The table lists the maximum zone-centre phonon frequency without LO shift, minimum optical phonon frequency and mean nearest-neighbour distance of 10 crystals of the Cu3Au type, which we calculate with MACE-MPA-0 in MACE.

| crystal | max. phonon at Γ, no LO shift (cm⁻¹) | min. optical phonon at Γ (cm⁻¹) | mean nearest-neighbour distance (Å) |
|---|---|---|---|
| YZr3 | 105 | 66.3 | 3.28 |
| LuGa3 | 173 | 82.4 | 2.98 |
| NbAg3 | 146 | 86.8 | 2.97 |
| YPt3 | 180 | 93.6 | 2.93 |
| Ti3Hg | 167 | 114.0 | 2.91 |
| Al3Ag | 265 | 87.7 | 2.87 |
| ScPd3 | 193 | 124.2 | 2.85 |
| Al3Cu | 307 | 101.2 | 2.77 |
| LiPt3 | 332 | 98.0 | 2.73 |
| ZrNi3 | 233 | 143.7 | 2.66 |

Crystals with a larger mean nearest-neighbour distance mostly have a lower maximum zone-centre phonon frequency without LO shift. An exception is Al3Cu, whose mean nearest-neighbour distance of 2.77 Å is larger than that of ZrNi3 (2.66 Å), while its maximum zone-centre phonon frequency without LO shift, 307 cm⁻¹, is higher than that of ZrNi3, 233 cm⁻¹. The mean nearest-neighbour distance reaches its maximum for YZr3 (3.28 Å) and its minimum for ZrNi3 (2.66 Å).